Computed substitution energy and maximum gap near the Fermi level of manganese-doped crystals

Here we look at 10 manganese-doped crystals. For each one the table gives substitution energy and maximum gap near the Fermi level, calculated with r2SCAN using VASP.

```
crystal,crystal structure,defect,substitution energy (eV),max. gap near the Fermi level (eV)
Mg2Zn3O5,Imm2,"Mn-doped, cell of 30 atoms",-0.44,1.00
NaFeO2,P4_12_12,"Mn-doped, cell of 32 atoms",-0.16,0.94
Cu2AgPS4,I-42m,"Mn-doped, cell of 32 atoms",0.09,1.05
InN,wurtzite,"Mn-doped, cell of 36 atoms",0.28,0.36
CuCSN,R3m,"Mn-doped, cell of 32 atoms",0.62,1.58
Mg5Te3Se2,R-3m,"Mn-doped, cell of 30 atoms",1.02,0.92
Na2MoO4,spinel,"Mn-doped, cell of 28 atoms",2.18,1.60
MgGeO3,R-3,"Mn-doped, cell of 40 atoms",2.42,2.28
Li6BrClO2,P4/mmm,"Mn-doped, cell of 30 atoms",2.92,1.21
CaF2,fluorite,"Mn-doped, cell of 24 atoms",4.24,5.03
```

The substitution energy and the maximum gap near the Fermi level tend to move together. A crystal with a higher substitution energy usually has a larger maximum gap near the Fermi level as well. Not every pair fits. Compare Mn-doped InN (substitution energy 0.28 eV, maximum gap near the Fermi level 0.36 eV) with Mn-doped Mg2Zn3O5 (substitution energy -0.44 eV, maximum gap near the Fermi level 1.00 eV). The substitution energy is higher for Mn-doped InN, and yet the maximum gap near the Fermi level is smaller. For the maximum gap near the Fermi level, the two ends of the range are Mn-doped CaF2 and Mn-doped InN. Mn-doped CaF2 sits at the top with 5.03 eV, and Mn-doped InN sits at the bottom with 0.36 eV.